**Point defects in crystals that contain copper: distance to the site's neighbours and change in volume per atom**

The following values of the distance to the site's neighbours and change in volume per atom refer to 18 point defects in crystals that contain copper and were obtained from PBEsol calculations performed with the unnamed code.

| crystal | crystal structure | defect | mean distance to neighbours (Å) | change in volume (%) |
|---|---|---|---|---|
| Cu3SbS4 | I-42m | 12.5% N | 1.966 | −5.865 |
| Al6CuRh | P4/mmm | Fe-doped, cell of 32 atoms | 2.788 | −1.306 |
| BaCu3O4 | Cmmm | 16.7% Li | 1.975 | −1.164 |
| Cu2ZnSnSe4 | I-42m | 25% Ge | 2.465 | −0.978 |
| Cu3Pd | R-3m | 11.1% Zn, −1% biaxial strain in the (111) plane | 2.551 | −0.345 |
| Cu2ZnSnS4 | I-42m | Hf-doped, cell of 32 atoms | 2.403 | −0.298 |
| InCuSe2 | I-42d | 25% As | 2.624 | −0.225 |
| CuAu5Sn6 | P-3m1 | 6.67% Zn | 2.779 | −0.192 |
| CuAuSn8 | C222 | 4.17% Sb | 2.938 | −0.079 |
| Cu3N | ReO3 type | Cd-doped, cell of 32 atoms | 2.632 | 0.244 |
| Ca3Zn2Cu2P4 | P-3m1 | Si-doped, cell of 33 atoms | 2.319 | 0.920 |
| CuInS2 | I-42d | Sb-doped, cell of 32 atoms | 2.640 | 1.190 |
| Cu6PtIr3 | P-6m2 | 25% Pb | 2.777 | 1.468 |
| Al2Cu | I4/mcm | 25% Ir | 2.546 | 2.265 |
| Sr2Cu3O5 | Cmmm | S-doped, cell of 40 atoms | 2.085 | 2.673 |
| ZnCu2SiSe4 | I-4 | In-doped, cell of 32 atoms | 2.637 | 2.703 |
| Al2NiCu | P4/mmm | 25% Ag | 2.762 | 3.127 |
| MgCu2O3 | Pmmn | 16.7% F | 2.251 | 3.854 |

The change in volume per atom ranges from −5.865 % for Cu3SbS4 with 12.5% N to 3.854 % for MgCu2O3 with 16.7% F. For this set of crystals, knowing the distance to the site's neighbours gives little indication of the change in volume per atom. A mean change in volume per atom of −1.658 % is found for the 3 entries that contain sulfur, compared with 0.864 % for the rest of the table. Although the distance to the site's neighbours of Cu3SbS4 with 12.5% N (1.966 Å) is close to that of BaCu3O4 with 16.7% Li (1.975 Å), their change in volume per atom values, −5.865 % and −1.164 %, are distinctly different.